Computed c-axis Drude plasma energy, lattice parameter c and Poisson's ratio across crystals of space group I4/mmm that contain arsenic

Calculations with PBEsol, carried out in VASP, give the c-axis Drude plasma energy, lattice parameter c and Poisson's ratio of the 10 crystals of space group I4/mmm that contain arsenic listed below.

| crystal | c-axis Drude plasma energy (eV) | c (Å) | Poisson's ratio |
|---|---|---|---|
| TaAs2 | 8.0 | 8.504 | 0.258 |
| CaNi2As2 | 5.8 | 9.856 | 0.304 |
| CaPd2As2 | 5.9 | 10.136 | 0.362 |
| CaFe2As2 | 3.8 | 10.195 | 0.235 |
| SrPd2As2 | 5.7 | 10.224 | 0.321 |
| LaRu2As2 | 5.2 | 10.487 | 0.272 |
| SrRu2As2 | 3.9 | 10.988 | 0.253 |
| SrFe2As2 | 3.0 | 11.260 | 0.258 |
| BaRu2As2 | 2.6 | 12.052 | 0.277 |
| BaFe2As2 | 2.1 | 12.389 | 0.268 |

Of all the entries, TaAs2 reaches the highest c-axis Drude plasma energy and BaFe2As2 the lowest c-axis Drude plasma energy, at 8.0 eV and 2.1 eV respectively. Where the lattice parameter c is larger, the c-axis Drude plasma energy is mostly lower. For LaRu2As2 and CaFe2As2 the tendency does not hold. With 10.487 Å, the lattice parameter c of LaRu2As2 is larger than the 10.195 Å of CaFe2As2, yet its c-axis Drude plasma energy, 5.2 eV, is higher than 3.8 eV. Taken on their own, the 3 crystals that contain iron give a mean c-axis Drude plasma energy of 3.0 eV, against 5.3 eV for the rest. Along the series CaFe2As2 3.8 eV, SrFe2As2 3.0 eV, BaFe2As2 2.1 eV, in which one element moves down its group, the c-axis Drude plasma energy falls at each step.